Calculations with PBE in CP2K gave the defect formation energy and density of states near the Fermi level of 12 point defects in crystals that contain vanadium, which are collected in the table below.

| crystal | crystal structure | defect | defect formation energy (eV) | DOS within 0.4 eV of the Fermi level (states/eV per atom) |
|---|---|---|---|---|
| TiVSi2 | Pmmm | Ti-on-V antisite, cell of 32 atoms | −0.42 | 0.7 |
| TaV4Cr | F-43m | H interstitial, cell of 25 atoms | −0.43 | 0.7 |
| VGe3 | Pm-3n | V vacancy, cell of 31 atoms | 0.77 | 0.6 |
| Nb2V2CN3 | Cm | N vacancy (next to 2 Nb and 4 V), cell of 31 atoms | 1.35 | 0.5 |
| TiVCN | R3m | C vacancy, cell of 27 atoms | 0.43 | 0.5 |
| Hf2V2SiGe | P4mm | H interstitial, cell of 25 atoms | −0.27 | 0.4 |
| TaVC2 | P4/mmm | V vacancy, cell of 31 atoms | 4.05 | 0.4 |
| VWMo2Si8 | I-4m2 | Si vacancy (next to 3 Mo, 5 Si and 2 W), cell of 23 atoms | 2.95 | 0.4 |
| VSi3C4 | P3m1 | Si vacancy (site 2 of 3), cell of 31 atoms | 5.75 | 0.3 |
| Ta2VN3 | P3 | Ta vacancy (site 4 of 4), cell of 35 atoms | 4.45 | 0.3 |
| NbVN2 | Pmm2 | O interstitial, cell of 33 atoms | 3.02 | 0.2 |
| Li2VZnO4 | P-6m2 | Li vacancy, cell of 31 atoms | 2.73 | 0.1 |

The table showed a tendency for the density of states near the Fermi level to be lower in crystals where the defect formation energy was higher. This tendency did not hold for the V vacancy in TaVC2 and the Li vacancy in Li2VZnO4. Although the V vacancy in TaVC2 had the higher defect formation energy (4.05 eV against 2.73 eV), its density of states near the Fermi level of 0.4 states/eV per atom was higher than the 0.1 states/eV per atom of the Li vacancy in Li2VZnO4. In the comparison of the N vacancy in Nb2V2CN3 with the H interstitial in Hf2V2SiGe, the tendency did not hold either. The N vacancy in Nb2V2CN3 reached the higher defect formation energy of the two (1.35 eV versus −0.27 eV), yet its density of states near the Fermi level (0.5 states/eV per atom) was higher than that of the H interstitial in Hf2V2SiGe (0.4 states/eV per atom). No crystal in the table exceeded the Si vacancy in VSi3C4 in defect formation energy (5.75 eV), and none fell below the H interstitial in TaV4Cr (−0.43 eV).

The defects carried no charge, and their energies were taken relative to the pure elements with which atoms were exchanged.